The lattice parameter a and density of 12 crystals of space group Pnc2 were obtained from MACE-MPA-0 calculations performed with MACE and are collected in the table. The mean atomic mass was determined from the formula of each crystal, not from the calculations.

```
crystal    mean atomic mass (u)  a (Å)  density (g/cm³)
TiVO4                     27.13   4.95             4.30
NbAlO4                    30.65   4.90             4.84
TiGeO4                    30.75   4.89             5.09
TiNbO4                    34.13   5.06             4.94
TaNbAl2O8                 37.98   4.81             6.07
GeSnO4                    42.56   5.04             6.46
Y2TaNbO8                  48.30   5.23             6.09
ScTaO4                    48.32   5.18             6.71
HfTiO4                    48.39   5.06             6.95
Y4S3O3                    49.98   7.18             3.98
HfSnO4                    60.20   5.26             8.09
WMoC                      97.27   5.24            12.81
```

A tendency is observed for the mean atomic mass to be higher where the lattice parameter a is larger. Not every pair fits. For TiVO4 the lattice parameter a is 4.95 Å and the mean atomic mass is 27.13 u. For TaNbAl2O8 they are 4.81 Å and 37.98 u. The mean atomic mass of TiVO4 is lower, although its lattice parameter a is larger. The largest lattice parameter a in the table is found for Y4S3O3 (7.18 Å), and the smallest for TaNbAl2O8 (4.81 Å). For Y2TaNbO8 and WMoC, the lattice parameter a is nearly identical (5.23 Å and 5.24 Å), but the mean atomic mass differs markedly (48.30 u and 97.27 u).